### Crystals of space group Cmmm that contain oxygen and their calculated volume per atom and band gap

Listed in this table are 6 crystals of space group Cmmm that contain oxygen, together with their volume per atom and band gap. All values were calculated with r2SCAN using VASP.

| crystal | volume per atom (Å³) | band gap (eV) |
|---|---|---|
| ZrHf2Pb3O9 | 14.143 | 2.92 |
| Al4TeSeO4 | 12.998 | 0.00 |
| NaSrTa2O6 | 12.661 | 0.00 |
| ZrSnO4 | 12.559 | 2.81 |
| Mg3SnO4 | 11.194 | 0.52 |
| VSnO4 | 10.973 | 0.60 |

For the crystals listed, knowledge of the volume per atom gives little indication of the band gap. NaSrTa2O6 and ZrSnO4 have nearly the same volume per atom (12.661 Å³ and 12.559 Å³) but clearly different values of band gap (0.00 eV and 2.81 eV). These calculations leave open whether every crystal listed can be synthesised. Several of them exist only on paper.